The table below gives the calculated elastic constant C13, density and volume per atom of 13 crystals that contain mercury, obtained with Stillinger-Weber in LAMMPS.

| crystal | C13 (GPa) | density (g/cm³) | volume per atom (Å³) |
|---|---|---|---|
| Zn4HgS5 (I-4m2) | 62.9 | 5.0 | 20.8 |
| Zn5HgTeS5 (P3m1) | 88.5 | 5.1 | 21.9 |
| Zn2CdHgS4 (R3m) | 55.6 | 5.3 | 22.2 |
| Zn2HgSe2S (I-4m2) | 57.5 | 6.1 | 23.5 |
| CdHg4S5 (I-4m2) | 53.2 | 7.1 | 25.1 |
| Zn3Hg3TeSe3S2 (P31m) | 45.4 | 6.7 | 25.2 |
| Zn3Hg5Se7S (R3m) | 39.5 | 7.2 | 25.6 |
| Zn2Hg2TeSe2S (R3m) | 48.1 | 6.8 | 25.8 |
| Hg6TeS5 (P31m) | 45.4 | 7.8 | 26.4 |
| Hg8Te2Se3S3 (P3m1) | 39.3 | 8.1 | 28.1 |
| Zn3HgTe4 (P3m1) | 34.1 | 6.4 | 29.6 |
| Cd3Hg3Te4Se2 (P3m1) | 30.6 | 7.0 | 31.7 |
| Cd2HgTe2Se (I-4m2) | 35.3 | 6.6 | 31.7 |

The highest elastic constant C13 belongs to Zn5HgTeS5 (88.5 GPa), the lowest elastic constant C13 to Cd3Hg3Te4Se2 (30.6 GPa). In most cases a crystal with a larger volume per atom has a lower elastic constant C13. Not every pair fits. Zn2Hg2TeSe2S has a volume per atom of 25.8 Å³ and Zn3Hg3TeSe3S2 one of 25.2 Å³, yet the elastic constant C13 of Zn2Hg2TeSe2S (48.1 GPa) is higher than that of Zn3Hg3TeSe3S2 (45.4 GPa). Zn5HgTeS5 and Zn2CdHgS4 are close in volume per atom, 21.9 Å³ against 22.2 Å³, but not in elastic constant C13, 88.5 GPa against 55.6 GPa. Splitting the table, the 10 crystals that contain sulfur give a mean elastic constant C13 of 53.5 GPa, the remainder 33.3 GPa.